Minimum direct gaps of crystals of three elements

Calculations with r2SCAN+rVV10 in VASP gave the minimum direct gaps of 11 crystals of three elements, which are listed in the table. The crystal structures had been relaxed with r2SCAN before these calculations. The mean atomic mass in the table was not a result of the calculations but followed from the formula.

\begin{tabular}{lrrr}
\hline
crystal & structure & mean atomic mass (u) & minimum direct gap (eV) \\
\hline
Pb4TeSe3 & Cmmm & 149 & 0.51 \\
Cd4Te3Se & Pmm2 & 114 & 0.93 \\
TiRu2Sn & Heusler & 92 & 0.25 \\
PbZrO3 & P4mm & 69 & 3.00 \\
Al2SbAs & R3m & 63 & 0.86 \\
LuAlO3 & P6\_3/mmc & 50 & 4.50 \\
ZrTiO4 & Pmmm & 34 & 2.28 \\
Y2Si2O7 & C2/m & 31 & 5.33 \\
ZrSiO4 & I4\_1/amd & 31 & 5.46 \\
Mg4Zn3O7 & R3m & 29 & 3.01 \\
Ca2SiO4 & Pnma & 25 & 4.75 \\
\hline
\end{tabular}

The largest minimum direct gap in the table belonged to ZrSiO4 (5.46 eV), the smallest to TiRu2Sn (0.25 eV). Where the mean atomic mass was higher, the minimum direct gap was mostly smaller. An example that did not follow was ZrSiO4 against Ca2SiO4. The mean atomic mass was 31 u for ZrSiO4 and 25 u for Ca2SiO4, yet the minimum direct gap of ZrSiO4 (5.46 eV) was larger than that of Ca2SiO4 (4.75 eV). Averaged over the 7 crystals that contain oxygen, the minimum direct gap was 4.05 eV. For the remaining crystals the mean was 0.64 eV.